## Calculated ionisation energy and band gap of sheets that contain calcium

Below are 8 sheets that contain calcium with their ionisation energy and band gap. We computed them with HSE06@PBE, using GPAW. All crystal structures had been relaxed with PBE before these calculations.

```
crystal,ionisation energy (eV),band gap (eV)
CaCdCl4,9.031,5.4
Ca2ZnCl6,8.914,5.7
CaH2O2,6.361,5.4
CaBiS2F,5.404,1.4
CaHgCl4,8.685,3.9
BaCaBi2S4F2,5.638,1.4
CaZnH4O4,5.950,4.7
CaSnO2,4.474,2.7
```

The band gap and the ionisation energy mostly go together: a larger band gap usually means a higher ionisation energy. CaSnO2 and BaCaBi2S4F2 break the trend. With 2.7 eV, the band gap of CaSnO2 is larger than the 1.4 eV of BaCaBi2S4F2. The ionisation energy of CaSnO2 is lower, though: 4.474 eV against 5.638 eV.

For the 3 crystals that contain chlorine, the ionisation energy averages 8.877 eV. The remaining crystals average 5.565 eV. The ionisation energy is highest for CaCdCl4, with 9.031 eV, and lowest for CaSnO2, with 4.474 eV.